We calculated the volume per atom, density and effective electron mass of 16 crystals of four elements with HSE06 in VASP 6.6.1, and the table collects the results.

| crystal | structure | volume per atom (Å³) | density (g/cm³) | electron mass (mₑ) |
|---|---|---|---|---|
| ZnCd3Te3S | Amm2 | 31.107 | 5.5 | 0.126 |
| La2MgSiO6 | R-3 | 10.980 | 6.4 | 0.703 |
| Ba2HfSe2S2 | I4/mmm | 28.594 | 5.6 | 0.269 |
| Al2AgAsSe2 | I-4m2 | 24.167 | 4.5 | 0.185 |
| HfGeN2O | Cc | 16.969 | 5.8 | 0.584 |
| Li2Ga2TeO3 | C2 | 17.258 | 4.0 | 0.350 |
| ScTaSn2O6 | Fm-3m | 13.277 | 7.0 | 0.261 |
| MgBeCd2Te4 | P3m1 | 31.608 | 5.0 | 0.148 |
| Cu2ZnSnS4 | I-4 | 20.153 | 4.5 | 0.182 |
| Mg2AlCuSe4 | I-42m | 23.998 | 3.9 | 0.183 |
| ZnSiBiSb | I2_12_12_1 | 28.881 | 6.1 | 0.022 |
| NaMg2AlSe4 | I-42m | 26.382 | 3.3 | 0.216 |
| KLiHgTe2 | I-4m2 | 31.460 | 5.3 | 0.140 |
| Mg3ZnC4N8 | C2 | 13.906 | 2.2 | 0.743 |
| Al6SbAs4P | P3m1 | 23.446 | 3.6 | 0.384 |
| MgSnSbP | I2_12_12_1 | 29.253 | 4.2 | 0.125 |

Of all entries, MgBeCd2Te4 has the largest volume per atom (31.608 Å³) and La2MgSiO6 has the smallest (10.980 Å³). The volume per atom and the effective electron mass tend to move in opposite directions: a larger volume per atom usually means a smaller effective electron mass. For Ba2HfSe2S2 and Cu2ZnSnS4, the volume per atom is 28.594 Å³ and 20.153 Å³, and the effective electron mass is 0.269 mₑ and 0.182 mₑ. Here the crystal with the larger volume per atom has the larger effective electron mass, against the tendency. A mean volume per atom of 14.621 Å³ holds for the 4 crystals that contain oxygen, against 26.080 Å³ for the rest.